Point defects in crystals that contain tellurium compared by density of states near the Fermi level and substitution energy

We use GPAW to calculate, with r2SCAN+D3(BJ), the density of states near the Fermi level and substitution energy of 12 point defects in crystals that contain tellurium. The table collects the results.

\begin{tabular}{lrrrr}
\hline
crystal & crystal structure & defect & DOS within 0.4 eV of the Fermi level (states/eV per atom) & substitution energy (eV) \\
\hline
ZrTe2 & CdI2 type & Hf-doped, cell of 27 atoms & 0.24 & 0.22 \\
WMo3Te8 & Pm & Sb-doped, cell of 24 atoms & 0.30 & 0.87 \\
TiTe2 & CdI2 type & Se-doped, cell of 27 atoms & 0.45 & -0.67 \\
PtTeSe & P3m1 & Rh-doped, cell of 27 atoms & 0.25 & -0.34 \\
HfTaTe4 & P-3m1 & Zr-doped, cell of 24 atoms & 0.42 & -0.22 \\
NbTe2 & C2/m & In-doped, cell of 27 atoms & 0.45 & 2.42 \\
HfTe2 & CdI2 type & Sn-doped, cell of 27 atoms & 0.30 & 2.71 \\
TiSnTe2S2 & P3m1 & Cl-doped, cell of 24 atoms & 0.45 & 0.00 \\
Hf4TeSe7 & P3m1 & I-doped, cell of 36 atoms & 0.23 & 0.57 \\
ZrHfTeSe3 & P3m1 & Bi-doped, cell of 24 atoms & 0.22 & 1.72 \\
TaW3Te2S6 & P3m1 & Sb-doped, cell of 36 atoms & 0.17 & 0.19 \\
HfSiTe & P4/nmm & I-doped, cell of 24 atoms & 0.22 & -0.02 \\
\hline
\end{tabular}

Here the density of states near the Fermi level gives no clear guide to the substitution energy. Of all entries, Sn-doped HfTe2 shows the highest substitution energy (2.71 eV), while Se-doped TiTe2 shows the lowest substitution energy (-0.67 eV). The defects are neutral, and their energies refer to atoms exchanged with the pure elements.